## Calculated formation energy and mean nearest-neighbour distance of crystals that contain selenium

This memo collects calculated formation energy and mean nearest-neighbour distance for 7 crystals that contain selenium. The calculations were run with MACE-MPA-0 in MACE 0.3.16. The mean atomic mass in the table is not a result of the calculations. It follows directly from the formula.

```
crystal	formation energy (eV/atom)	mean atomic mass (u)	mean nearest-neighbour distance (Å)
Zn3CdSe4 (R3m)	-0.69	78.05	2.5075
NaGaSe2 (I-42d)	-0.87	62.66	2.5595
Rh3Pb2Se2 (R-3m)	-0.33	125.87	2.5913
Cd3HgSeS3 (P3m1)	-0.51	89.12	2.5981
Cd3SnSe2S2 (P3m1)	-0.53	84.75	2.6455
HfSn3Se8 (R-3m)	-0.58	97.20	2.7274
Pb6Te4SeS (Cmmm)	-0.44	155.39	3.1341
```

- In most cases, a higher mean atomic mass goes together with a larger mean nearest-neighbour distance.
- One exception: Rh3Pb2Se2 has a higher mean atomic mass than Cd3SnSe2S2 (125.87 u against 84.75 u), while the mean nearest-neighbour distance of Rh3Pb2Se2 is smaller (2.5913 Å against 2.6455 Å).
- The mean nearest-neighbour distance ranges from 2.5075 Å for Zn3CdSe4 to 3.1341 Å for Pb6Te4SeS.